Results for crystals of four elements: elastic constant C13, density and elastic constant C33

The following table holds calculated elastic constant C13, density and elastic constant C33 for 7 crystals of four elements. The calculations used r2SCAN and were run in the unnamed plane-wave code.

| crystal | structure | C13 (GPa) | density (g/cm³) | C33 (GPa) |
|---|---|---|---|---|
| K3NaSe2O8 | P-3m1 | 13.36 | 3.20 | 83 |
| SrMnWO6 | P312 | 62.48 | 5.86 | 120 |
| Y2ScInN4 | I-4m2 | 115.13 | 6.10 | 325 |
| Ba2TiPbO6 | P4/mmm | 89.24 | 7.29 | 263 |
| HfTi2NbN4 | P-6m2 | 138.75 | 8.49 | 621 |
| Zr2HfCN2 | P-3m1 | 145.93 | 9.03 | 441 |
| AlInAu2O4 | R-3m | 115.74 | 9.68 | 439 |

Crystals with a higher elastic constant C13 tend to have a higher density as well, though not without exception. Compare Y2ScInN4 and Ba2TiPbO6: the first has the higher elastic constant C13, 115.13 GPa against 89.24 GPa, but its density is lower, 6.10 g/cm³ against 7.29 g/cm³. Although the elastic constant C13 of Y2ScInN4 (115.13 GPa) is close to that of AlInAu2O4 (115.74 GPa), their densities differ clearly, at 6.10 g/cm³ and 9.68 g/cm³.